**Table of crystals of space group C2/c with band gap on the k-point mesh and formation energy**

I computed band gap on the k-point mesh and formation energy for 10 crystals of space group C2/c with PBE+U, using VASP 6.6.1. The results are in the table. A gap below 0.1 eV counts as zero.

| crystal | gap on the k-point mesh (eV) | formation energy (eV/atom) |
|---|---|---|
| Sr3NiSi2O8 | 4.2 | -3.10 |
| RbGdMo2O8 | 3.5 | -2.57 |
| NaV2TlO6 | 2.8 | -2.21 |
| Na2Li3VO5 | 2.6 | -2.21 |
| V2Se2O11 | 2.1 | -1.59 |
| VAgW2O8 | 1.5 | -2.02 |
| Cs3Mn2O2F7 | 1.1 | -2.55 |
| NiAgGe2O6 | 0.4 | -1.57 |
| TiNi2O5 | 0.0 | -1.81 |
| CoRhPb3O6 | 0.0 | -1.30 |

The formation energy ranges from -3.10 eV/atom for Sr3NiSi2O8 to -1.30 eV/atom for CoRhPb3O6. A larger band gap on the k-point mesh tends to go with a lower formation energy, though not in every case. Compare V2Se2O11 and Cs3Mn2O2F7. The band gap on the k-point mesh of V2Se2O11 is larger (2.1 eV against 1.1 eV), but its formation energy, -1.59 eV/atom, is higher than that of Cs3Mn2O2F7, -2.55 eV/atom.